# Density of states near the Fermi level and work function of films with (001) faces

This table lists density of states near the Fermi level and work function for 9 films with (001) faces, all calculated with LDA in GPAW. All structures had already been relaxed with PBEsol before these calculations.

| crystal | crystal structure | film | DOS within 0.2 eV of the Fermi level (states/eV per atom) | work function (eV) |
|---|---|---|---|---|
| V(001) | bcc | 7.4 Å | 1.10 | 4.00 |
| Ir(001) | fcc | 15.3 Å | 1.07 | 5.87 |
| TiAl2(001) | Cmcm | 9.4 Å | 0.82 | 4.37 |
| TiSi2(001) | Fddd | 4.3 Å | 0.79 | 4.23 |
| Sn(001) | – | 9 Å, Sn at the surface | 0.54 | 4.13 |
| MnZn2Se3(001) | – | 8 Å, Zn at the surface | 0.38 | 4.70 |
| Ga2Cu(001) | P4/mmm | 17.3 Å | 0.37 | 4.96 |
| NbC(001) | rock salt | 11.1 Å | 0.36 | 4.03 |
| Ni3PtSi4(001) | – | 11 Å, Pt at the surface | 0.32 | 4.82 |

Sorting by work function doesn't put density of states near the Fermi level in any recognisable order here. With work function at 4.00 eV and 4.03 eV, V(001) and NbC(001) are practically twins there, but not in density of states near the Fermi level, where they have 1.10 states/eV per atom and 0.36 states/eV per atom.